The table lists minimum direct gap, electron affinity and ionisation energy for 8 films with (110) faces. All values were calculated with HSE06@PBE in GPAW. Geometries come from a prior relaxation with PBEsol.

```
crystal,crystal structure,film,minimum direct gap (eV),electron affinity (eV),ionisation energy (eV)
C(110),diamond,"6.3 Å, H-capped",3.02,0.9,3.9
CsTlICl(110),P4mm,10.2 Å,3.41,1.9,5.3
HfNF(110),half-Heusler,9.1 Å,4.51,1.5,5.8
LiAgCl2(110),P4/mmm,10.7 Å,4.36,3.2,6.2
CdS(110),zinc blende,14.4 Å,2.35,4.3,6.6
GaN(110),zinc blende,8.1 Å,2.83,3.9,6.6
NaF(110),rock salt,6.6 Å,6.93,1.2,8.1
SnO2(110),rutile,13.5 Å,2.38,6.6,8.9
```

The minimum direct gap is largest for NaF(110) and smallest for CdS(110), at 6.93 eV and 2.35 eV respectively. As a rule, the entries with a larger electron affinity are those with a smaller minimum direct gap. The trend does not hold for HfNF(110) and C(110). Although the electron affinity of HfNF(110) is larger (1.5 eV versus 0.9 eV), its minimum direct gap is larger (4.51 eV versus 3.02 eV).